11 hafnium vacancies in crystals that contain silicon. Columns: defect formation energy and outward shift of the neighbours. Values calculated with MACE-MPA-0, run in MACE.

```
crystal,crystal structure,defect,defect formation energy (eV),mean outward shift of neighbours (Å)
BaHfFe2Si2,P4mm,"Hf vacancy, cell of 23 atoms",2.30,-0.020
Hf2SiGeO8,I-4m2,"Hf vacancy (site 2 of 2), cell of 47 atoms",18.06,0.148
HfCoNiSi2,I-4m2,"Hf vacancy, cell of 24 atoms",3.44,0.000
Zr2HfSiO8,Cmmm,"Hf vacancy, cell of 47 atoms",14.19,0.153
HfSi2,Cmcm,"Hf vacancy, cell of 29 atoms",3.66,-0.098
HfTaSi2,P4/mmm,"Hf vacancy, cell of 31 atoms",2.35,-0.352
Hf2SiSnO8,Imm2,"Hf vacancy (site 1 of 2), cell of 23 atoms",15.77,0.137
ZrHf3Si4Se2S2,I4mm,"Hf vacancy (next to 4 S, 1 Se and 4 Si), cell of 47 atoms",3.76,-0.002
Hf2Si,I4/mcm,"Hf vacancy, cell of 23 atoms",2.54,-0.003
Hf3TaSi8,C222,"Hf vacancy (next to 2 Hf, 10 Si and 2 Ta), cell of 23 atoms",3.42,-0.059
HfTiSi4,P2_1/m,"Hf vacancy, cell of 23 atoms",3.69,-0.103
```

In most rows a larger outward shift of the neighbours goes with a higher defect formation energy. The Hf vacancy in Hf2Si and the Hf vacancy in HfTiSi4 go against the trend. Outward shift of the neighbours: −0.003 Å and −0.103 Å. Defect formation energy: 2.54 eV and 3.69 eV, so the defect formation energy of the Hf vacancy in Hf2Si is lower. Of all entries, the Hf vacancy in Hf2SiGeO8 has the highest defect formation energy and the Hf vacancy in BaHfFe2Si2 the lowest (18.06 eV and 2.30 eV). Mean defect formation energy: 16.01 eV for the 3 crystals that contain oxygen, 3.15 eV for the others. All defects are neutral, and defect energies are given for exchange of atoms with the pure elements.